## Crystals that contain iridium: densities of states near the Fermi level

For 11 crystals that contain iridium, the densities of states near the Fermi level given here were calculated with r2SCAN, using the unnamed code. The crystal structures had been relaxed with PBEsol before these calculations were performed. The mean atomic mass is included for reference. It is derived from the composition, not calculated.

<table>
<tr><th>crystal</th><th>structure</th><th>DOS within 0.2 eV of the Fermi level (states/eV per atom)</th><th>mean atomic mass (u)</th></tr>
<tr><td>RhIrO4</td><td>Cmmm</td><td>0.495</td><td>59.85</td></tr>
<tr><td>Sr2IrO4</td><td>I4/mmm</td><td>0.492</td><td>61.64</td></tr>
<tr><td>Al2CoIr</td><td>P4/mmm</td><td>0.201</td><td>76.28</td></tr>
<tr><td>Al4NiIr2Ru</td><td>R-3m</td><td>0.440</td><td>81.52</td></tr>
<tr><td>Cu5Ir</td><td>C2/m</td><td>0.533</td><td>84.99</td></tr>
<tr><td>Ag3Ir3Sb2</td><td>P4mm</td><td>0.430</td><td>142.97</td></tr>
<tr><td>TaCoIr</td><td>Imma</td><td>0.996</td><td>144.03</td></tr>
<tr><td>IrRu</td><td>C2/m</td><td>0.860</td><td>146.64</td></tr>
<tr><td>TiTaIr2</td><td>P4/mmm</td><td>0.566</td><td>153.31</td></tr>
<tr><td>VIr3</td><td>I4/mmm</td><td>0.669</td><td>156.90</td></tr>
<tr><td>Pt7Ir</td><td>Cmmm</td><td>1.573</td><td>194.72</td></tr>
</table>

The density of states near the Fermi level ranges from 0.201 states/eV per atom for Al2CoIr to 1.573 states/eV per atom for Pt7Ir. For most pairs of crystals in the table, the one with the higher mean atomic mass also has the higher density of states near the Fermi level.

The tendency does not hold for Ag3Ir3Sb2 and RhIrO4. With a mean atomic mass of 142.97 u, Ag3Ir3Sb2 exceeds RhIrO4 (59.85 u) in this respect, but its density of states near the Fermi level of 0.430 states/eV per atom is lower than that of RhIrO4, which is 0.495 states/eV per atom. A similar mean atomic mass does not imply a similar density of states near the Fermi level: Ag3Ir3Sb2 and TaCoIr, at 142.97 u and 144.03 u, have density of states near the Fermi level values of 0.430 states/eV per atom and 0.996 states/eV per atom.